Mean nearest-neighbour distance and density of crystals that contain lead

VASP calculations with SCAN gave the mean nearest-neighbour distance and density of the 21 crystals that contain lead tabulated below. The mean atomic mass is taken from the formula, not from any calculation.

```
crystal           structure  mean nearest-neighbour distance (Å)  mean atomic mass (u)  density (g/cm³)
Ti2SnPbO6              I4mm                               1.9681                 51.76              6.5
TiNbPb2O6            P4/mmm                               2.1376                 65.12              8.5
PbH2               fluorite                               2.4180                 69.74              8.0
SnPbO3     cubic perovskite                               2.2055                 74.78              9.2
PbSbO3     cubic perovskite                               2.2487                 75.39              8.7
K2PbPBr                Cmmm                               2.9823                 79.25              3.7
HfSnPb2O6             Fm-3m                               2.2069                 80.76              9.9
Ge9Pb                  Imm2                               2.4860                 86.09              5.8
MgPbSe2              P4/mmm                               2.9377                 97.36              6.4
Sn2Pb3S5               C2/m                               2.8948                101.93              6.6
PbO               rock salt                               2.6041                111.60             10.5
Zn2PbBiP               P4mm                               2.6769                115.58              7.6
Cs2PbPBr               Cmmm                               3.1120                116.78              4.5
SiPb                  I-4m2                               2.8679                117.64              8.2
Sn4PbTe5             I4/mmm                               3.1614                132.00              6.8
SnPb3Se4               Cmmm                               3.0432                132.02              7.7
SnPbTeSe             P4/mmm                               3.1217                133.12              7.2
Sn3PbTe4              Pm-3m                               3.1864                134.22              6.9
GeSn2Pb3               P3m1                               2.8025                155.27              7.2
InAgPb2               P-6m2                               2.9030                159.27              9.6
Pb3Te2Se              P-3m1                               3.1690                159.30              8.1
```

The largest mean nearest-neighbour distance belongs to Sn3PbTe4 (3.1864 Å), the smallest mean nearest-neighbour distance to Ti2SnPbO6 (1.9681 Å). The mean atomic mass mostly follows the mean nearest-neighbour distance, being higher in crystals whose mean nearest-neighbour distance is larger. The tendency fails for K2PbPBr compared with Zn2PbBiP: mean nearest-neighbour distance 2.9823 Å against 2.6769 Å, yet mean atomic mass 79.25 u against 115.58 u, so its mean atomic mass is lower despite its larger mean nearest-neighbour distance. With almost equal mean nearest-neighbour distance, 2.9377 Å for MgPbSe2 and 2.9030 Å for InAgPb2, the two differ clearly in mean atomic mass: 97.36 u against 159.27 u. These calculations say nothing about whether every crystal listed can be made. Some of them exist only on paper.